Films with (110) faces: density of states near the Fermi level and work function

This table holds calculated values of the density of states near the Fermi level and work function for 10 films with (110) faces. The calculations were done in PySCF at the revPBE level. The crystal structures were not relaxed with the same method. That step had already been done with PBEsol.

```
crystal          crystal structure                     film  DOS within 0.2 eV of the Fermi level (states/eV per atom)  work function (eV)
Al2SbAs(110)                     –   8 Å, As at the surface                                                       0.25                4.72
ZnAlPd(110)                      –   8 Å, Zn at the surface                                                       0.38                3.93
LiPb(110)                CsCl type                    7.4 Å                                                       0.40                3.86
InTe(110)                        –  13 Å, In at the surface                                                       0.48                4.19
In2PbTe3(110)                    –  13 Å, Pb at the surface                                                       0.33                3.91
MoSiGe(110)                   I4mm                    9.2 Å                                                       0.52                4.20
AlSb(110)                        –   8 Å, Sb at the surface                                                       0.40                4.78
Ta4SeS(110)                   P4mm                    9.4 Å                                                       0.53                4.02
ZnAl2HgPd2(110)                  –   8 Å, Hg at the surface                                                       0.45                3.95
Al2BiSb(110)                     –   8 Å, Bi at the surface                                                       0.35                4.36
```

For the density of states near the Fermi level, the two extremes are Ta4SeS(110), at 0.53 states/eV per atom, and Al2SbAs(110), at 0.25 states/eV per atom. If we compare the density of states near the Fermi level with the work function, no consistent pattern appears for these crystals. For the 3 crystals that contain antimony, the mean density of states near the Fermi level comes to 0.33 states/eV per atom. The remaining crystals average 0.44 states/eV per atom.